Each row holds one of 9 manganese-doped crystals. The columns give density of states near the Fermi level, change in volume per atom, substitution energy and distance to the site's neighbours. The values come from calculations with PBEsol in VASP.

```
crystal,crystal structure,defect,DOS within 0.4 eV of the Fermi level (states/eV per atom),change in volume (%),substitution energy (eV),mean distance to neighbours (Å)
Ti2Al2RhRu3,P4/mmm,"Mn-doped, cell of 32 atoms",0.476,-0.855,1.246,2.79
NbSnS2,P6_3/mmc,"Mn-doped, cell of 32 atoms",0.334,-2.271,1.080,2.54
Al4CoNi3,P4/mmm,"Mn-doped, cell of 32 atoms",0.504,0.390,0.823,2.44
Ti,fcc,"Mn-doped, cell of 27 atoms",1.627,-1.128,0.404,2.84
Re2C,P6_3/mmc,"Mn-doped, cell of 24 atoms",0.288,-1.270,0.265,2.07
Co9S8,Fm-3m,"Mn-doped, cell of 34 atoms",0.532,-0.481,0.042,2.25
RuB2,Pmmn,"Mn-doped, cell of 24 atoms",0.229,-1.750,-0.419,2.12
TlNi2S2,I4/mmm,"Mn-doped, cell of 25 atoms",0.876,0.482,-0.572,2.18
OsB2,Pmmn,"Mn-doped, cell of 24 atoms",0.230,-2.051,-0.833,2.14
```

Where the distance to the site's neighbours is larger, the substitution energy is usually higher too. One exception is Mn-doped TlNi2S2. Its distance to the site's neighbours of 2.18 Å exceeds the 2.07 Å of Mn-doped Re2C. Its substitution energy, -0.572 eV, is nevertheless lower than the 0.265 eV of Mn-doped Re2C. The substitution energy ranges from -0.833 eV for Mn-doped OsB2 to 1.246 eV for Mn-doped Ti2Al2RhRu3. All defects here carry no charge. Atoms are exchanged with the pure elements in the energy reference.